For 9 crystals of space group P-31m that contain carbon, the density, lattice parameter a and formation energy were calculated with PBEsol in GPAW 26.7.0 and are given in the table. The mean atomic mass is fixed by the formula of each crystal.

```
crystal     density (g/cm³)  a (Å)  mean atomic mass (u)  formation energy (eV/atom)
Mn2FeAs6C6            3.922   7.12                  45.8                       1.399
Mn2FeP6C6             2.809   6.34                  28.2                       0.591
Mn2FeC6N6             2.748   5.91                  21.5                       0.219
Zr6C5N                6.870   5.68                  51.8                      −0.959
Nb6AsC5               7.976   5.53                  57.7                      −0.369
Nb6PC5                7.646   5.49                  54.0                      −0.487
Nb6C5S                7.707   5.41                  54.1                      −0.545
Nb2C                  7.998   5.38                  65.9                      −0.575
Nb6C5N                8.062   5.32                  52.6                      −0.696
```

As a tendency, the lattice parameter a and the density move in opposite directions. Compared with Mn2FeC6N6, Mn2FeAs6C6 goes against the tendency. Its lattice parameter a is larger (7.12 Å against 5.91 Å), but its density is higher (3.922 g/cm³ against 2.748 g/cm³). Averaged over the 3 crystals that contain manganese, the lattice parameter a is 6.46 Å. The remaining crystals average 5.47 Å. Of all entries, Mn2FeAs6C6 has the largest lattice parameter a (7.12 Å) and Nb6C5N the smallest lattice parameter a (5.32 Å).